# Crystals that contain copper, calculated formation energy, maximum zone-centre phonon frequency without LO shift and minimum optical phonon frequency

This table contains 10 crystals that contain copper and their formation energy, maximum zone-centre phonon frequency without LO shift and minimum optical phonon frequency, each calculated with MACE-MPA-0 in MACE.

| crystal | formation energy (eV/atom) | max. phonon at Γ, no LO shift (cm⁻¹) | min. optical phonon at Γ (cm⁻¹) |
|---|---|---|---|
| CuSn4 (Ccce) | 0.025 | 135.95 | 23.94 |
| Cu5AgSn2 (Pmm2) | 0.029 | 187.04 | 76.59 |
| Cu4Hg2GeSnSe8 (Amm2) | -0.269 | 226.02 | 28.15 |
| GaInNi2Cu2 (P-6m2) | -0.057 | 258.28 | -54.75 |
| MnZnAlCu (P4mm) | -0.157 | 297.67 | 130.91 |
| Al4NiCu2Pt (P4/mmm) | -0.501 | 332.53 | 65.69 |
| Al3CuPtIr (P4mm) | -0.702 | 345.28 | 63.50 |
| AlNiCu (Pmmm) | 0.080 | 367.81 | -86.05 |
| Zn3CuO4 (Amm2) | -1.282 | 498.97 | 73.39 |
| Cu3N (ReO3 type) | 0.263 | 588.03 | 88.77 |

No consistent relation between the maximum zone-centre phonon frequency without LO shift and the formation energy is apparent here. At 0.263 eV/atom, the formation energy of Cu3N is the highest in the set. That of Zn3CuO4, -1.282 eV/atom, is the lowest. In the table of phonon frequencies, a negative value represents an imaginary frequency, which indicates that the structure is not stable in this form.